## Volume per atom and density of crystals that contain zirconium

The table below lists the volume per atom and density of 9 crystals that contain zirconium, calculated with PET-OMAD-S in UPET. No calculation was needed for the mean atomic mass, which is obtained from the formula.

| crystal | volume per atom (Å³) | density (g/cm³) | mean atomic mass (u) |
|---|---|---|---|
| Zr3Hf3RuN7 (I4mm) | 11.4 | 10.53 | 72 |
| Zr2TaNbSi4 (P2/m) | 17.7 | 6.68 | 71 |
| Ba2ZrHfO6 (Fm-3m) | 14.5 | 7.35 | 64 |
| Ba2ZrO4 (I4/mmm) | 16.6 | 6.13 | 61 |
| Zr4WC5 (R-3m) | 12.1 | 8.36 | 61 |
| ZrSi (Cmmm) | 17.5 | 5.68 | 60 |
| ZrHfO4 (C2/m) | 14.0 | 6.61 | 56 |
| ZrTaV2N4 (R-3m) | 9.8 | 9.12 | 54 |
| Ba2ZrGeO6 (Fm-3m) | 13.1 | 6.78 | 53 |

The volume per atom ranges from 9.8 Å³ for ZrTaV2N4 to 17.7 Å³ for Zr2TaNbSi4. The volume per atom and the density broadly move in opposite directions. A crystal with a larger volume per atom will usually have a lower density, though not always. Zr2TaNbSi4 and Ba2ZrO4 go against this tendency. The volume per atom is larger for Zr2TaNbSi4 (17.7 Å³) than for Ba2ZrO4 (16.6 Å³), whereas the density of Zr2TaNbSi4, 6.68 g/cm³, is higher than that of Ba2ZrO4, 6.13 g/cm³. The larger volume per atom of Zr2TaNbSi4 would on its own lower its density, but its atoms are heavier on average than those of Ba2ZrO4, at 71 u compared with 61 u. As density is mean atomic mass over volume per atom, the heavier atoms decide the outcome.